A look at minimum direct gaps in crystals with the half-Heusler structure

Calculations with HSE06 in PySCF give the minimum direct gaps of 17 crystals with the half-Heusler structure, collected in the table below. These values rest on structures that had already been relaxed with a different method, PBEsol. No calculation was needed for the mean atomic mass, which the formula determines.

<table>
<tr><th>crystal</th><th>mean atomic mass (u)</th><th>minimum direct gap (eV)</th></tr>
<tr><td>TiNF</td><td>27</td><td>3.76</td></tr>
<tr><td>TiNiGe</td><td>60</td><td>1.83</td></tr>
<tr><td>LiAgSe</td><td>65</td><td>0.53</td></tr>
<tr><td>TiNiSn</td><td>75</td><td>1.56</td></tr>
<tr><td>VFeSb</td><td>76</td><td>2.10</td></tr>
<tr><td>TiCoSb</td><td>76</td><td>2.56</td></tr>
<tr><td>LiAgTe</td><td>81</td><td>0.94</td></tr>
<tr><td>NbFeSb</td><td>90</td><td>2.00</td></tr>
<tr><td>ZrCoSb</td><td>91</td><td>2.55</td></tr>
<tr><td>ZrPtSi</td><td>105</td><td>2.61</td></tr>
<tr><td>ScAuGe</td><td>105</td><td>1.43</td></tr>
<tr><td>TiPtGe</td><td>105</td><td>2.62</td></tr>
<tr><td>ZrPdSn</td><td>105</td><td>1.44</td></tr>
<tr><td>ZrPtGe</td><td>120</td><td>2.54</td></tr>
<tr><td>HfPdSn</td><td>135</td><td>1.84</td></tr>
<tr><td>HfPtGe</td><td>149</td><td>2.13</td></tr>
<tr><td>LaPtSb</td><td>152</td><td>1.11</td></tr>
</table>

Knowing the minimum direct gap of a crystal here says little about its mean atomic mass.